Below are density, lattice parameter c, lattice parameter b and mean nearest-neighbour distance for 6 crystals of space group Fmmm. Every value comes from rigid-ion Morse calculations done in LAMMPS.

```
crystal	density (g/cm³)	c (Å)	b (Å)	mean nearest-neighbour distance (Å)
ZrSiO4	2.021	16.060	13.31	1.741
SnSiO4	2.505	15.212	13.15	1.709
TiSiO4	1.865	14.057	12.91	1.665
SiGeO4	2.328	13.530	12.82	1.644
ZrSi4GeSn2O16	5.335	12.915	12.61	1.865
Si6GeSnO16	4.785	12.403	12.16	1.822
```

The largest mean nearest-neighbour distance in the table belongs to ZrSi4GeSn2O16 (1.865 Å), the smallest mean nearest-neighbour distance to SiGeO4 (1.644 Å). There is a general tendency for a larger mean nearest-neighbour distance to come with a higher density. Compared with SnSiO4, ZrSiO4 has a larger mean nearest-neighbour distance, 1.741 Å against 1.709 Å, and nevertheless a lower density, 2.021 g/cm³ against 2.505 g/cm³.